**Crystals of four elements, with calculated volume per atom and density**

Calculated data: volume per atom and density of 10 crystals of four elements. Method: PET-OMAD-S. Program: UPET 0.3.1.

| crystal | structure | volume per atom (Å³) | density (g/cm³) |
|---|---|---|---|
| HfTlIrRu | F-43m | 16.76 | 16.7 |
| HfNiRuSi2 | I-4m2 | 14.14 | 9.3 |
| ZrSn2Pb3O9 | Pmm2 | 13.95 | 8.7 |
| Ge4SnPb5C2 | C2 | 26.25 | 7.7 |
| TaAlGe2O6 | Fm-3m | 11.21 | 6.7 |
| GaIn3Bi2As2 | R3m | 31.35 | 6.5 |
| GaIn3As3P | Pm | 26.10 | 5.3 |
| WMo2TeO12 | I4mm | 13.99 | 5.2 |
| YScAl2N4 | C2/m | 10.54 | 4.8 |
| Mg2ZnCdTe4 | Pm | 32.18 | 4.8 |

Mg2ZnCdTe4 has the largest volume per atom in the table, 32.18 Å³. YScAl2N4 has the smallest volume per atom, 10.54 Å³. Volume per atom says little about density in this set. No clear pattern shows. Density is the mean atomic mass divided by the volume per atom. With mass in u and volume in Å³, multiply by 1.6605 to get g/cm³. Mean volume per atom: 13.05 Å³ for the 3 crystals that contain oxygen, 22.47 Å³ for the rest.